### Calculated maximum shift of a host atom, defect formation energy and maximum gap near the Fermi level for oxygen vacancies

The table below lists the maximum shift of a host atom, defect formation energy and maximum gap near the Fermi level of 11 oxygen vacancies, all calculated with r2SCAN in VASP.

| crystal | crystal structure | defect | max. shift of a host atom (Å) | defect formation energy (eV) | max. gap near the Fermi level (eV) |
|---|---|---|---|---|---|
| Na2SeO4 | Fddd | O vacancy, cell of 27 atoms | 0.28 | 1.468 | 3.68 |
| Na3BiO4 | P2/c | O vacancy (4-fold site), cell of 31 atoms | 0.24 | 2.642 | 1.08 |
| VSO5 | P4/n | O vacancy (1-fold site), cell of 27 atoms | 0.62 | 2.934 | 1.52 |
| SnSiO4 | P2_1 | O vacancy (site 2 of 4), cell of 23 atoms | 0.58 | 3.764 | 3.43 |
| GeSn3O8 | Pmmm | O vacancy (site 4 of 4), cell of 23 atoms | 0.13 | 4.612 | 0.97 |
| HfTi3O8 | C222 | O vacancy (site 2 of 3), cell of 35 atoms | 0.10 | 5.463 | 2.65 |
| NaLaW2O8 | I-4 | O vacancy (site 1 of 2), cell of 23 atoms | 0.18 | 5.670 | 2.64 |
| LuNbO4 | P2/c | O vacancy (4-fold site), cell of 23 atoms | 0.09 | 6.069 | 2.31 |
| Li3TaO4 | I-43m | O vacancy (next to 3 Li and 3 Ta), cell of 31 atoms | 0.09 | 6.304 | 2.41 |
| ThSO | P4/nmm | O vacancy, cell of 23 atoms | 0.05 | 6.428 | 1.17 |
| Al2O3 | C2/m | O vacancy (site 3 of 3), cell of 29 atoms | 0.20 | 7.186 | 3.90 |

The maximum shift of a host atom ranges from 0.05 Å for the O vacancy in ThSO up to 0.62 Å for the O vacancy in VSO5. Now compare maximum shift of a host atom with defect formation energy. On the whole, the crystals with a larger maximum shift of a host atom are the ones whose defect formation energy is lower. Compare the O vacancy in Al2O3 and the O vacancy in HfTi3O8. The O vacancy in Al2O3 has the larger maximum shift of a host atom, 0.20 Å against 0.10 Å. But its defect formation energy, 7.186 eV, is higher than the 5.463 eV of the O vacancy in HfTi3O8. Each defect is neutral, and any atom added or removed is exchanged with its pure element.